**Calculated density, volume per atom and density of states near the Fermi level for crystals that contain titanium**

Calculated values only: density, volume per atom and density of states near the Fermi level of 16 crystals that contain titanium, obtained with VASP at the r2SCAN+rVV10 level.

```json
[
  {"crystal": "Ti3Ru (Cmcm)", "density (g/cm³)": 6.56, "volume per atom (Å³)": 15.494, "DOS within 0.2 eV of the Fermi level (states/eV per atom)": 0.890},
  {"crystal": "TiCu4Ir (F-43m)", "density (g/cm³)": 11.05, "volume per atom (Å³)": 12.383, "DOS within 0.2 eV of the Fermi level (states/eV per atom)": 0.776},
  {"crystal": "TiZn3 (Cu3Au type)", "density (g/cm³)": 7.00, "volume per atom (Å³)": 14.465, "DOS within 0.2 eV of the Fermi level (states/eV per atom)": 0.739},
  {"crystal": "TiTaO4 (R-3m)", "density (g/cm³)": 8.17, "volume per atom (Å³)": 9.924, "DOS within 0.2 eV of the Fermi level (states/eV per atom)": 0.700},
  {"crystal": "TiAl (P-3m1)", "density (g/cm³)": 3.75, "volume per atom (Å³)": 16.552, "DOS within 0.2 eV of the Fermi level (states/eV per atom)": 0.693},
  {"crystal": "TiAl2Mo (P4/mmm)", "density (g/cm³)": 5.30, "volume per atom (Å³)": 15.480, "DOS within 0.2 eV of the Fermi level (states/eV per atom)": 0.651},
  {"crystal": "TiPt3Si4 (Pm)", "density (g/cm³)": 10.17, "volume per atom (Å³)": 15.208, "DOS within 0.2 eV of the Fermi level (states/eV per atom)": 0.497},
  {"crystal": "TiAl4Ni (Amm2)", "density (g/cm³)": 4.14, "volume per atom (Å³)": 14.328, "DOS within 0.2 eV of the Fermi level (states/eV per atom)": 0.496},
  {"crystal": "TiNiIr2Si4 (Pm)", "density (g/cm³)": 9.00, "volume per atom (Å³)": 13.911, "DOS within 0.2 eV of the Fermi level (states/eV per atom)": 0.480},
  {"crystal": "TiTa2NbN4 (P2/m)", "density (g/cm³)": 11.17, "volume per atom (Å³)": 10.386, "DOS within 0.2 eV of the Fermi level (states/eV per atom)": 0.422},
  {"crystal": "TiTaSe4 (P-3m1)", "density (g/cm³)": 6.82, "volume per atom (Å³)": 22.114, "DOS within 0.2 eV of the Fermi level (states/eV per atom)": 0.413},
  {"crystal": "HfTiN2 (P4/mmm)", "density (g/cm³)": 9.97, "volume per atom (Å³)": 10.587, "DOS within 0.2 eV of the Fermi level (states/eV per atom)": 0.394},
  {"crystal": "TiCu4Pt (F-43m)", "density (g/cm³)": 10.94, "volume per atom (Å³)": 12.575, "DOS within 0.2 eV of the Fermi level (states/eV per atom)": 0.363},
  {"crystal": "TiMoN2 (P-3m1)", "density (g/cm³)": 7.29, "volume per atom (Å³)": 9.780, "DOS within 0.2 eV of the Fermi level (states/eV per atom)": 0.318},
  {"crystal": "TiSe2 (P6_3mc)", "density (g/cm³)": 5.07, "volume per atom (Å³)": 22.455, "DOS within 0.2 eV of the Fermi level (states/eV per atom)": 0.265},
  {"crystal": "TiSeS (P-3m1)", "density (g/cm³)": 4.26, "volume per atom (Å³)": 20.661, "DOS within 0.2 eV of the Fermi level (states/eV per atom)": 0.223}
]
```

- Broadly, where the volume per atom is larger, the density is lower.
- Compare TiTaSe4 with TiAl4Ni. The volume per atom of TiTaSe4 is 22.114 Å³, that of TiAl4Ni 14.328 Å³, and yet the density of TiTaSe4 (6.82 g/cm³) is higher than that of TiAl4Ni (4.14 g/cm³).
- TiTaSe4 is denser than TiAl4Ni although its volume per atom is larger. Its atoms are heavier on average, 90.8 u against 35.7 u, and that accounts for it, since density is mean atomic mass over volume per atom.
- Mean density: 4.40 g/cm³ for the 3 crystals that contain aluminium, 8.27 g/cm³ for all others.